Computed band gap and mean nearest-neighbour distance of crystals that contain potassium

8 crystals that contain potassium, each with its band gap and mean nearest-neighbour distance. The numbers come from my PBE calculations in the unnamed plane-wave code.

```
crystal,band gap (eV),mean nearest-neighbour distance (Å)
KNaIn7 (P3m1),0.00,3.1941
K2Li2AsBr (R3m),0.39,2.9061
K4ZnP2 (R-3m),0.95,2.8500
K2NaAlAsP (Ima2),1.24,2.8303
K2Nb2Se3O3 (R3m),0.00,2.4266
KLaTi2O6 (Fm-3m),1.77,2.1271
KNaNb2O6 (R3),2.48,2.0459
KNaH2SeS (Pm),2.54,1.9128
```

A larger band gap tends to go with a smaller mean nearest-neighbour distance, though not in every case. K4ZnP2 and K2Nb2Se3O3 go against this. K4ZnP2 has the larger band gap (0.95 eV against 0.00 eV), yet its mean nearest-neighbour distance is larger: 2.8500 Å against 2.4266 Å.